The substitution energy, change in volume per atom and gap between filled and empty levels of selenium-doped crystals that contain tellurium

We calculated the substitution energy, change in volume per atom and gap between filled and empty levels for 8 selenium-doped crystals that contain tellurium with LDA in CP2K 2026.2, and the results are listed below.

```
crystal	crystal structure	defect	substitution energy (eV)	change in volume (%)	gap between filled and empty levels (eV)
Bi2Sb4Te9	P-1	Se-doped, cell of 30 atoms	-0.10	-1.0	0.06
Sb2Te3	R-3m	Se-doped, cell of 35 atoms	-0.07	-0.7	0.10
Ge4SnTe4S	R3m	Se-doped, cell of 30 atoms	-0.22	-1.0	0.42
GeBiSbTe4	R3m	Se-doped, cell of 28 atoms	-0.12	-1.0	0.23
InSbTe2S	R3m	Se-doped, cell of 35 atoms	-0.13	-1.0	0.00
Bi2Te3	R-3m	Se-doped, cell of 35 atoms	-0.18	-0.8	0.11
Cu3TeS3Cl	R3m	Se-doped, cell of 32 atoms	1.63	0.2	0.00
MgSnTeS	R3m	Se-doped, cell of 52 atoms	0.29	0.4	0.12
```

Of all the crystals in the table, Se-doped Cu3TeS3Cl has the highest substitution energy, 1.63 eV, and Se-doped Ge4SnTe4S has the lowest, -0.22 eV. There is a tendency here: a larger change in volume per atom usually goes along with a higher substitution energy. Se-doped Bi2Te3 and Se-doped Bi2Sb4Te9 go against this. With -0.8 %, Se-doped Bi2Te3 has the larger change in volume per atom (for Se-doped Bi2Sb4Te9 it is -1.0 %), but the substitution energy of Se-doped Bi2Te3, -0.18 eV, is lower than that of Se-doped Bi2Sb4Te9, -0.10 eV.

The defects are neutral. Their energies assume that atoms are exchanged with the pure elements.